Sheets that contain cadmium: minimum direct gap, mean nearest-neighbour distance and layer spacing

Table entries give the minimum direct gap, mean nearest-neighbour distance and layer spacing for 7 sheets that contain cadmium. These values come from LDA calculations carried out in CP2K.

```
crystal         form  minimum direct gap (eV)  mean nearest-neighbour distance (Å)  layer spacing (Å)
CdI2        3 layers                      2.4                               2.9636               6.73
CdBr2       3 layers                      2.8                               2.7585               6.11
CdCl2       3 layers                      3.4                               2.6192               5.60
MgCdCl4     2 layers                      4.0                               2.5236               5.62
ZnCdBr2Cl2  2 layers                      3.3                               2.5207               5.91
CdBiClO2    2 layers                      3.0                               2.2240               5.83
CdSn3O4     2 layers                      0.6                               2.1588               4.55
```

Knowing the layer spacing of a crystal in this table says little about its minimum direct gap. The minimum direct gap ranges from 0.6 eV for CdSn3O4 to 4.0 eV for MgCdCl4. A mean minimum direct gap of 3.4 eV is found for the 4 crystals that contain chlorine. The rest of the table gives a mean of 1.9 eV.